We calculated the distance to the site's neighbours and change in volume per atom of 20 point defects in crystals that contain silver with EAM in LAMMPS, and the results are listed below.

| crystal | crystal structure | defect | mean distance to neighbours (Å) | change in volume (%) |
|---|---|---|---|---|
| Ag3Au | P-6m2 | 25% Pt | 2.8585 | -1.3 |
| AgPt | WC type | 12.5% Ni | 2.7660 | -1.2 |
| Ag | fcc | 6.25% Pd | 2.8626 | -1.0 |
| NiAg | R-3m | Pt-doped, cell of 32 atoms | 2.6898 | -0.9 |
| AgAu7 | Fm-3m | Cu-doped, cell of 32 atoms | 2.8425 | -0.9 |
| TiAg | P4/nmm | Cu-doped, cell of 32 atoms | 2.8861 | -0.8 |
| Al5Ag | C2/m | Pd-doped, cell of 36 atoms | 2.8453 | -0.4 |
| MgAg | P4/mmm | Au-doped, +1.5% biaxial strain in the (001) plane, cell of 32 atoms | 3.1295 | -0.2 |
| Fe2Co3Ag3 | P4mm | 25% Ni | 2.4459 | -0.2 |
| AgAuPd2 | P2/m | Pt-doped, cell of 32 atoms | 2.7999 | -0.1 |
| Mg2AgPd | Cmmm | Au-doped, +1.2% biaxial strain in the (110) plane, cell of 32 atoms | 3.0783 | -0.1 |
| Ag3Pt | Cu3Au type | Cu-doped, cell of 32 atoms | 2.8147 | 0.0 |
| Co2NiAg | P3m1 | 12.5% Cu | 2.5719 | 0.3 |
| Cu4Ag3Pt | Pmm2 | 12.5% Pd | 2.7170 | 1.1 |
| CuAgPt | P3m1 | 25% Au | 2.7471 | 2.0 |
| Cu3Ag | P4/mmm | 8.33% Au, −2% biaxial strain in the (001) plane | 2.6993 | 2.1 |
| AgAu2Pd | P2/m | 25% Mg | 2.8659 | 2.3 |
| Al3Ag | C2/m | Pb-doped, cell of 36 atoms | 2.9986 | 2.9 |
| Co2Ag | CdI2 type | 12.5% Au | 2.6931 | 3.1 |
| Al4Ag | P-6m2 | 25% Pb | 3.3925 | 5.6 |

The distance to the site's neighbours does not follow the change in volume per atom in any obvious way across this set of crystals. No crystal here goes above the change in volume per atom of Al4Ag with 25% Pb, which is 5.6 %, or below that of Ag3Au with 25% Pt, which is -1.3 %.